### Crystals that contain nickel: degree of spin polarisation near the Fermi level and mean nearest-neighbour distance

Below are the degree of spin polarisation near the Fermi level and mean nearest-neighbour distance of 10 crystals that contain nickel, all calculated in Quantum ESPRESSO at the PBEsol level.

| crystal | structure | degree of spin polarisation (%) | mean nearest-neighbour distance (Å) |
|---|---|---|---|
| Ni3Pd | Cmmm | 79.68 | 2.53 |
| NiCuPt | half-Heusler | 74.74 | 2.40 |
| CoNi3 | R-3m | 73.59 | 2.44 |
| Fe3Ni2 | R-3m | 69.77 | 2.40 |
| Fe2CoNi | Pmm2 | 65.46 | 2.42 |
| AlCoNiPt | Pmmm | 65.13 | 2.57 |
| MnAlNi2 | Heusler | 33.02 | 2.47 |
| NiO | P6_3/mmc | 16.66 | 1.96 |
| MnCoNi2 | Pmmm | 11.86 | 2.42 |
| Al3CoNiRh | P3m1 | 2.94 | 2.47 |

The highest degree of spin polarisation near the Fermi level belongs to Ni3Pd (79.68 %), the lowest to Al3CoNiRh (2.94 %). Sorting by mean nearest-neighbour distance gives no clear order in degree of spin polarisation near the Fermi level. With mean nearest-neighbour distance 2.40 Å for Fe3Ni2 and 2.42 Å for MnCoNi2, the two are close, yet their degrees of spin polarisation near the Fermi level differ clearly: 69.77 % against 11.86 %.